### Calculated maximum gap near the Fermi level, substitution energy and distance to the site's neighbours for point defects in crystals that contain zinc

Here are 10 point defects in crystals that contain zinc, each with its maximum gap near the Fermi level, substitution energy and distance to the site's neighbours. None of these numbers is measured. They come from r2SCAN calculations that I ran in VASP 6.6.1.

```
crystal     crystal structure                      defect  max. gap near the Fermi level (eV)  substitution energy (eV)  mean distance to neighbours (Å)
Cu2ZnSnSe4                I-4  Mo-doped, cell of 32 atoms                                0.30                     2.449                            2.429
MgZn2CdS4                P3m1  Ag-doped, cell of 32 atoms                                1.99                     2.022                            2.475
Zn6TeSe3S2                 Pm   P-doped, cell of 24 atoms                                1.55                     1.841                            2.304
ZnS                  wurtzite  Al-doped, cell of 36 atoms                                2.78                     1.367                            2.280
Zn4TeSe3                P-43m   P-doped, cell of 32 atoms                                1.71                     1.265                            2.296
ZnGa2S4                   I-4  Al-doped, cell of 35 atoms                                2.78                     1.143                            2.275
Zn3Cd3SeS5                 Cm  Al-doped, cell of 24 atoms                                1.52                     0.855                            2.357
Zn2BeCd3S6               P3m1  Al-doped, cell of 36 atoms                                1.72                     0.173                            2.273
ZnCu2GeTe4              I-42m  Cd-doped, cell of 32 atoms                                0.33                    −0.103                            2.793
MgZnO2                     Cm   Y-doped, cell of 36 atoms                                2.57                    −0.154                            2.141
```

The distances to the site's neighbours range from 2.141 Å for Y-doped MgZnO2 up to 2.793 Å for Cd-doped ZnCu2GeTe4. As a rule of thumb, the distance to the site's neighbours and the maximum gap near the Fermi level pull in opposite directions here: where the distance to the site's neighbours is larger, the maximum gap near the Fermi level tends to be smaller. Ag-doped MgZn2CdS4 and P-doped Zn6TeSe3S2 break the pattern. With 2.475 Å, Ag-doped MgZn2CdS4 has the larger distance to the site's neighbours (against 2.304 Å for P-doped Zn6TeSe3S2), while its maximum gap near the Fermi level of 1.99 eV is larger than the 1.55 eV of P-doped Zn6TeSe3S2. With a distance to the site's neighbours of 2.296 Å for P-doped Zn4TeSe3 and 2.275 Å for Al-doped ZnGa2S4, the two are nearly alike in that respect. Their maximum gaps near the Fermi level, 1.71 eV and 2.78 eV, are not.